The table lists the defect formation energy and density of states near the Fermi level of 7 tin interstitials, which we calculate with r2SCAN in VASP 6.6.1.

```
crystal   crystal structure                             defect  defect formation energy (eV)  DOS within 0.4 eV of the Fermi level (states/eV per atom)
Si4GeSn3              P-43m  Sn interstitial, cell of 33 atoms                           3.9                                                        0.3
YSn3             Cu3Au type  Sn interstitial, cell of 33 atoms                           3.8                                                        0.5
Sn                  diamond  Sn interstitial, cell of 33 atoms                           2.5                                                        0.1
Sn4As3                 R-3m  Sn interstitial, cell of 29 atoms                           2.3                                                        0.3
AuSn4                  C2/c  Sn interstitial, cell of 31 atoms                           1.7                                                        0.4
Si3Sn                    C2  Sn interstitial, cell of 33 atoms                           1.3                                                        0.2
Cu6SnO8               Fm-3m  Sn interstitial, cell of 31 atoms                           1.2                                                        0.5
```

In this table, the defect formation energy and the density of states near the Fermi level show no clear relation.